Results for crystals of three elements: volume per atom and maximum atomic spin moment

The table lists the volume per atom and maximum atomic spin moment of 8 crystals of three elements, calculated with PBE+U in VASP. The mean atomic mass is not a result of the calculations but follows from the formula.

```
crystal,volume per atom (Å³),mean atomic mass (u),max. spin moment of an atom (μB)
Gd3Ga7Cu2 (R-3m),18.57,91,7.0
Gd2Mo4Si5 (Ibam),16.56,76,6.9
EuPdSi3 (Cmmm),19.40,69,6.7
Gd2Co12P7 (P-6),12.10,59,6.9
VTlF4 (C2/c),16.48,55,1.9
Zr2Fe4O9 (P3c1),11.64,37,4.3
K6Mn2O5 (P4_2/mnm),22.07,33,4.4
CrAl2F9 (P-3m1),12.88,23,2.9
```

No crystal in the table exceeds the maximum atomic spin moment of Gd3Ga7Cu2 (7.0 μB), and none falls below that of VTlF4 (1.9 μB). A higher mean atomic mass mostly goes with a larger maximum atomic spin moment. A counterexample is VTlF4, whose mean atomic mass of 55 u is higher than the 33 u of K6Mn2O5, while its maximum atomic spin moment, 1.9 μB, is smaller than the 4.4 μB found for K6Mn2O5. A mean maximum atomic spin moment of 6.9 μB holds for the 3 crystals that contain gadolinium, and one of 4.0 μB for the others.